For 6 tantalum vacancies in crystals that contain carbon, the table reports the outward shift of the neighbours, maximum shift of a host atom, density of states near the Fermi level and defect formation energy as calculated with r2SCAN in VASP 6.6.1.

| crystal | crystal structure | defect | mean outward shift of neighbours (Å) | max. shift of a host atom (Å) | DOS within 0.4 eV of the Fermi level (states/eV per atom) | defect formation energy (eV) |
|---|---|---|---|---|---|---|
| ZrTa2C3 | P2/m | Ta vacancy (site 1 of 3), cell of 23 atoms | 0.11 | 0.2 | 0.2 | 5.205 |
| TaWC2 | Pmm2 | Ta vacancy, cell of 31 atoms | 0.15 | 0.2 | 0.4 | 5.001 |
| TiTa3C4 | Cmmm | Ta vacancy (site 1 of 2), cell of 31 atoms | 0.06 | 0.1 | 0.2 | 4.562 |
| TiTa2NbC4 | R3m | Ta vacancy (site 2 of 2), cell of 31 atoms | 0.05 | 0.1 | 0.3 | 4.199 |
| TaC | P6_3mc | Ta vacancy (site 2 of 2), cell of 31 atoms | 0.22 | 0.6 | 0.4 | 4.082 |
| TaSiC2 | P3m1 | Ta vacancy, cell of 35 atoms | 0.15 | 0.5 | 0.2 | 2.528 |

The table shows a tendency for the outward shift of the neighbours to be larger when the maximum shift of a host atom is larger. All defects carry no charge. Their energies assume that atoms are exchanged with the pure elements.